**Volume per atom and density of crystals of space group I4/mmm**

Here are the volume per atom and density of 21 crystals of space group I4/mmm, as obtained from LDA calculations with CP2K. The mean atomic mass is not a calculated result. It follows directly from the chemical formula.

```
crystal     volume per atom (Å³)  mean atomic mass (u)  density (g/cm³)
Ca5S4O                     20.36                 34.46            2.811
Ti2N2O                     13.62                 27.95            3.408
Sc2BC2                     11.21                 24.95            3.695
Al4Cu                      14.45                 34.29            3.941
Mg4PbS5                    19.07                 46.47            4.047
Zr2N2O                     17.17                 45.29            4.379
Al4CuMo                    16.88                 44.57            4.384
Al2Fe                      11.99                 36.60            5.070
ScNi2Si2                   13.08                 43.70            5.548
ScCo2Si2                   12.87                 43.80            5.652
Sn5S4O                     21.58                 73.78            5.677
Sn3SeS2                    23.99                 83.20            5.758
Zr2Pb3S7                   23.79                 85.71            5.982
GeSe                       20.93                 75.80            6.014
YNi2Si2                    14.08                 52.49            6.192
CaFe2As2                   15.34                 60.32            6.529
Sn4PbTe4Se                 29.82                127.14            7.079
MnCd2O4                    10.98                 49.11            7.429
TiIn2                      20.03                 92.50            7.668
In2AgSn2                   23.40                114.99            8.160
Cu3Sn                      13.48                 77.34            9.529
```

There is a tendency for the volume per atom to be larger where the mean atomic mass is higher. Cu3Sn has a higher mean atomic mass than Ca5S4O (77.34 u vs. 34.46 u), yet the volume per atom of Cu3Sn is smaller: 13.48 Å³ vs. 20.36 Å³.

MnCd2O4 and Al4Cu are another exception: MnCd2O4 has the higher mean atomic mass (49.11 u against 34.29 u), yet its volume per atom is smaller, at 10.98 Å³ compared with 14.45 Å³ for Al4Cu. Sn4PbTe4Se has the largest volume per atom in the table at 29.82 Å³, and MnCd2O4 the smallest volume per atom at 10.98 Å³. The 3 crystals that contain selenium have a mean volume per atom of 24.91 Å³, against 16.30 Å³ for the rest.